# Computed change in volume per atom, distance to the site's neighbours and substitution energy for point defects in crystals that contain germanium

This table brings together 10 point defects in crystals that contain germanium and reports their change in volume per atom, distance to the site's neighbours and substitution energy, which we compute with MACE-MPA-0 in MACE 0.3.16.

\begin{tabular}{lrrrrr}
\hline
crystal & crystal structure & defect & change in volume (\%) & mean distance to neighbours (Å) & substitution energy (eV) \\
\hline
Si4GeC3 & P-43m & N-doped, cell of 32 atoms & -5.586 & 1.94 & -3.0 \\
Si3Ge3N8 & P3 & Al-doped, cell of 28 atoms & -0.220 & 1.86 & -1.9 \\
CaCdGeP2 & P6\_3mc & Al-doped, cell of 30 atoms & -1.830 & 2.43 & -1.2 \\
Si3GeC2 & I-4m2 & Al-doped, cell of 30 atoms & 0.738 & 2.03 & -0.1 \\
Ni4Pt4Si5Ge3 & Pm & Fe-doped, cell of 32 atoms & -0.160 & 2.57 & 0.1 \\
Cu2GeS3 & Imm2 & Cl-doped, cell of 30 atoms & 2.397 & 2.54 & 0.2 \\
SiGe2 & Imma & Al-doped, cell of 30 atoms & 0.353 & 2.47 & 0.2 \\
SiGe & zinc blende & S-doped, cell of 54 atoms & -0.452 & 2.45 & 0.7 \\
SiGe3 & P-4m2 & Bi-doped, cell of 32 atoms & 2.452 & 2.69 & 1.0 \\
GeSn & R-3m & Mn-doped, cell of 28 atoms & -3.047 & 2.56 & 1.2 \\
\hline
\end{tabular}

The distance to the site's neighbours and the substitution energy mostly rise together in this table. Compare Fe-doped Ni4Pt4Si5Ge3 with S-doped SiGe: the distance to the site's neighbours of Fe-doped Ni4Pt4Si5Ge3, 2.57 Å, exceeds that of S-doped SiGe, 2.45 Å, yet the substitution energy of Fe-doped Ni4Pt4Si5Ge3, 0.1 eV, is lower than the 0.7 eV of S-doped SiGe. These energies describe neutral defects, for atoms exchanged with the pure elements.